### Basal-plane phonon-limited electron mobility at 300 K, phonon-limited hole mobility at 300 K and density for a set of crystals of space group P-3m1

For 15 crystals of space group P-3m1, the basal-plane phonon-limited electron mobility at 300 K, phonon-limited hole mobility at 300 K and density were calculated with r2SCAN using VASP. The values are given below. For the mobility, the bands were fitted to HSE06 in VASP, and the electron–phonon couplings come from a GGA in Quantum ESPRESSO.

| crystal | basal-plane phonon-limited electron mobility at 300 K (cm²/(V s)) | hole mobility at 300 K (cm²/(V s)) | density (g/cm³) |
|---|---|---|---|
| SrCa2As2 | 32.5 | 19.4 | 3.434 |
| Ti2CN4 | 36.6 | 28.7 | 3.692 |
| SrCa2Se3 | 60.2 | 34.3 | 4.035 |
| SrAg2Se2 | 320.7 | 36.7 | 6.162 |
| SrCa2Sb2 | 50.1 | 39.7 | 3.724 |
| BaMg2P2 | 101.0 | 44.0 | 3.265 |
| SrMg2P2 | 115.5 | 49.9 | 2.840 |
| Sr2CaTe3 | 70.0 | 52.1 | 4.596 |
| SrAl2C2 | 222.7 | 58.2 | 3.894 |
| SrCa2Te3 | 75.6 | 59.1 | 4.445 |
| BaMg2As2 | 99.7 | 69.5 | 4.111 |
| SrMg2As2 | 107.9 | 73.0 | 3.800 |
| SrMg2Sb2 | 154.3 | 138.1 | 4.145 |
| BaMg2Sb2 | 126.2 | 147.2 | 4.359 |
| SrZn2As2 | 459.4 | 266.8 | 5.449 |

In terms of basal-plane phonon-limited electron mobility at 300 K, SrZn2As2 comes out on top with 459.4 cm²/(V s), and SrCa2As2 at the bottom with 32.5 cm²/(V s). On the whole, phonon-limited hole mobility at 300 K increases along with basal-plane phonon-limited electron mobility at 300 K: where the basal-plane phonon-limited electron mobility at 300 K is higher, the phonon-limited hole mobility at 300 K is usually higher too.

Exceptions exist, such as SrAg2Se2 compared with BaMg2As2. The basal-plane phonon-limited electron mobility at 300 K of SrAg2Se2 (320.7 cm²/(V s)) is higher than that of BaMg2As2 (99.7 cm²/(V s)), but its phonon-limited hole mobility at 300 K (36.7 cm²/(V s)) is lower than 69.5 cm²/(V s). The mean basal-plane phonon-limited electron mobility at 300 K is 57.7 cm²/(V s) for the 5 crystals that contain calcium and 174.4 cm²/(V s) for all others in the table.